In this exercise we look at 8 crystals that contain ruthenium. For each one, the Poisson's ratio, density and formation energy were calculated with PET-MAD-S 1.6, using UPET.

| crystal | structure | Poisson's ratio | density (g/cm³) | formation energy (eV/atom) |
|---|---|---|---|---|
| AlCuRu | half-Heusler | 0.48 | 7.1 | 0.2172 |
| NbAgRu2 | Heusler | 0.37 | 11.1 | 0.0924 |
| RuSb4 | P2_1/c | 0.27 | 7.7 | -0.0550 |
| Ta3NbRu4 | I4/mmm | 0.38 | 13.6 | -0.3299 |
| Ru2SiGe | R-3m | 0.27 | 9.7 | -0.4326 |
| ScRuB | P-62m | 0.27 | 6.7 | -0.6475 |
| NbAlPtRu | P4mm | 0.35 | 11.5 | -0.6955 |
| Al2RhRu | Heusler | 0.26 | 8.1 | -0.9876 |

There is a clear tendency here: where the formation energy is higher, the Poisson's ratio is usually higher too. An exception appears with RuSb4 and NbAlPtRu. Although RuSb4 has the higher formation energy (-0.0550 eV/atom against -0.6955 eV/atom), its Poisson's ratio of 0.27 is lower than the 0.35 of NbAlPtRu. If we sort by Poisson's ratio, AlCuRu comes out on top with 0.48 and Al2RhRu ends up last with 0.26.